The Debye temperature, Poisson's ratio, elastic constant C12 and maximum zone-centre phonon frequency without LO shift shown in the table for 11 crystals that contain aluminium are not measured but computed, using PET-OMat-S as implemented in UPET.

| crystal | structure | elastic Debye temperature (K) | Poisson's ratio | C12 (GPa) | max. phonon at Γ, no LO shift (cm⁻¹) |
|---|---|---|---|---|---|
| AlGa6P4N3 | R3m | 462.40 | 0.251 | 51 | 678 |
| Al3GaSb3As | R3m | 285.55 | 0.256 | 31 | 347 |
| Al3In2P5 | R3m | 395.74 | 0.272 | 46 | 454 |
| Al3Fe4 | I4/mmm | 473.26 | 0.273 | 93 | 368 |
| HfAlCu | half-Heusler | 338.70 | 0.275 | 67 | 282 |
| AlSb | Pa-3 | 253.11 | 0.277 | 29 | 290 |
| Al3CoNiIr | P4mm | 469.66 | 0.281 | 134 | 403 |
| Al2CoNi | R3m | 451.76 | 0.310 | 111 | 371 |
| Zn2AlAuTe4 | I-42m | 193.14 | 0.310 | 37 | 299 |
| Al2RhMo | P4/mmm | 420.76 | 0.323 | 68 | 376 |
| Al4CoNiPt2 | I4mm | 318.78 | 0.362 | 82 | 341 |

A general trend links the two properties, in that a higher elastic constant C12 usually comes with a higher Debye temperature. A counterexample is provided by Al4CoNiPt2, whose elastic constant C12 of 82 GPa is higher than the 51 GPa of AlGa6P4N3, while its Debye temperature (318.78 K) is nevertheless lower than the 462.40 K of AlGa6P4N3. The elastic constant C12 ranges from 29 GPa for AlSb up to 134 GPa for Al3CoNiIr, so these two crystals mark the lowest and the highest elastic constant C12 in the table.